Here are 8 crystals that contain hafnium. We calculated their bulk modulus, elastic constant C11 and shear modulus with PET-OMat-S, using UPET 0.3.1. Don't count the mean atomic mass as a result. It comes from the formula alone.

```
crystal              bulk modulus (GPa)  C11 (GPa)  mean atomic mass (u)  shear modulus (GPa)
HfTa5C6 (P-3m1)                   298.5      532.9                 96.28               184.10
Hf3V2CN4 (R-3m)                   240.2      420.2                 70.54               136.80
HfFe2 (cubic Laves)               114.1      187.2                 96.73                66.10
Hf2CoPd3Si4 (P-4m2)               165.8      207.3                 84.75                62.59
HfTiSi (P4/nmm)                   133.2      164.9                 84.81                56.86
HfNbSi2 (R-3m)                    130.1      189.3                 81.89                39.52
HfV2Si (Heusler)                  143.0      152.3                 77.11                32.44
BaSrHf2Pd4Bi4 (R3m)                56.6      108.6                153.63                25.53
```

Now compare the shear modulus with the elastic constant C11. A higher shear modulus mostly comes with a higher elastic constant C11. But look at HfFe2 and Hf2CoPd3Si4. HfFe2 has the higher shear modulus, 66.10 GPa against 62.59 GPa. Yet its elastic constant C11 is lower: 187.2 GPa against 207.3 GPa. Split the table. The 4 crystals that contain silicon have a mean shear modulus of 47.85 GPa. The others have 103.13 GPa. Keep this in mind: some of these crystals exist only on paper. Calculations of this kind do not show which ones can be made.